## Calculated band gap and mean nearest-neighbour distance for sheets that contain scandium

For 9 sheets that contain scandium I calculated the band gap and mean nearest-neighbour distance with PBEsol, using GPAW. The results are in the table.

| crystal | band gap (eV) | mean nearest-neighbour distance (Å) |
|---|---|---|
| ScGa2Sb3Te9 | 0.000 | 2.851 |
| ScCl3 | 3.887 | 2.474 |
| ScInSnTe4 | 0.000 | 2.936 |
| ScInSb2Se6 | 0.555 | 2.694 |
| Sc2GeTe3Se | 0.000 | 2.776 |
| ScSb3Te3Se3 | 0.672 | 2.789 |
| Sc2Sb2Te5S | 0.810 | 2.755 |
| Sc2TeSeS | 0.941 | 2.628 |
| Sc2GeTe2S2 | 0.000 | 2.642 |

There was a general tendency for a larger band gap to go with a smaller mean nearest-neighbour distance. This did not hold for ScSb3Te3Se3 compared with Sc2GeTe2S2. With a larger band gap of 0.672 eV against 0.000 eV, ScSb3Te3Se3 still had a larger mean nearest-neighbour distance, 2.789 Å against 2.642 Å.